I calculated the density, volume per atom, minimum direct gap and formation energy of 15 crystals that contain aluminium with PBE, using VASP, and the table lists the results.

| crystal | structure | density (g/cm³) | volume per atom (Å³) | minimum direct gap (eV) | formation energy (eV/atom) |
|---|---|---|---|---|---|
| Hf2VAlO8 | I-4 | 7.48 | 10.4 | 1.799 | -3.04 |
| Al4CdSnO8 | F-43m | 4.90 | 11.3 | 1.657 | -2.33 |
| SrHfAl2O6 | P-3m1 | 5.63 | 12.3 | 2.850 | -2.96 |
| Y3Sc2AlN6 | P2/m | 5.10 | 12.7 | 0.257 | -1.56 |
| La3AlO6 | P3m1 | 6.00 | 14.9 | 2.631 | -3.03 |
| La3AlO6 | R-3 | 5.76 | 15.5 | 3.994 | -3.26 |
| AlBiO4 | P3_121 | 4.97 | 16.7 | 1.248 | -1.51 |
| AlH3Se3 | P2_12_12_1 | 3.65 | 17.3 | 1.707 | -0.23 |
| Al4Ga4P7N | Cm | 3.28 | 19.5 | 0.282 | -0.47 |
| Al6GaAs6N | Imm2 | 3.91 | 21.1 | 0.959 | -0.44 |
| AlCl3 | P321 | 2.50 | 22.1 | 2.691 | -1.30 |
| AlIn3P4 | Amm2 | 4.13 | 24.9 | 0.931 | -0.31 |
| AlGa3Sb2P2 | Pmm2 | 4.46 | 25.2 | 0.173 | -0.24 |
| Al4Sb3P | Pmm2 | 3.79 | 27.6 | 0.661 | -0.24 |
| Al7Te10 | R32 | 4.21 | 34.0 | 1.397 | -0.44 |

Where one crystal has a higher formation energy than another, its volume per atom is usually larger too. The volume per atom of AlH3Se3 is smaller than that of Al7Te10 (17.3 Å³ against 34.0 Å³), even though AlH3Se3 has the higher formation energy (-0.23 eV/atom against -0.44 eV/atom).

Likewise, Al4CdSnO8 runs against the tendency when set beside La3AlO6 (R-3): its formation energy is higher (-2.33 eV/atom against -3.26 eV/atom), while its volume per atom is smaller (11.3 Å³ against 15.5 Å³). The largest volume per atom in the table belongs to Al7Te10 (34.0 Å³), the smallest to Hf2VAlO8 (10.4 Å³).